## Results for films that contain cadmium: minimum direct gap, surface energy, ionisation energy and electron affinity

The table lists the minimum direct gap, surface energy, ionisation energy and electron affinity of 9 films that contain cadmium, calculated with PBEsol in Quantum ESPRESSO.

```
crystal,crystal structure,film,minimum direct gap (eV),surface energy (J/m²),ionisation energy (eV),electron affinity (eV)
ZnCd3Se2S2(11-20),R3m,6.2 Å,1.7,0.4,5.796,4.1
CdTe(110),zinc blende,4.6 Å,2.0,0.2,5.348,3.4
ZnCdNCl(11-20),R3m,6.9 Å,1.2,0.4,5.123,4.0
Cd2As2O7(110),C2/m,16.4 Å,2.1,0.5,7.230,5.4
CdHg4Te5(11-20),R3m,6.9 Å,0.8,0.2,4.949,4.1
CdSnTeSe(11-20),R3m,8.5 Å,1.0,0.3,4.521,3.9
CdHgTeSe(11-20),P3m1,6.7 Å,1.3,0.2,5.493,4.2
CdZnS2(11-20),R3m,11.8 Å,1.8,0.4,5.988,4.2
MgCd2O3(11-20),P3m1,5.1 Å,1.3,0.9,5.536,4.3
```

With 7.230 eV, Cd2As2O7(110) shows the highest ionisation energy. CdSnTeSe(11-20) shows the lowest, with 4.521 eV. A larger minimum direct gap mostly goes with a higher ionisation energy. The trend does not hold for CdTe(110) and ZnCd3Se2S2(11-20). Although the minimum direct gap of CdTe(110) is larger (2.0 eV versus 1.7 eV), its ionisation energy, 5.348 eV, is lower than that of ZnCd3Se2S2(11-20), 5.796 eV. Crystals that contain tellurium, 4 in number, average 5.078 eV in ionisation energy, while the rest average 5.935 eV.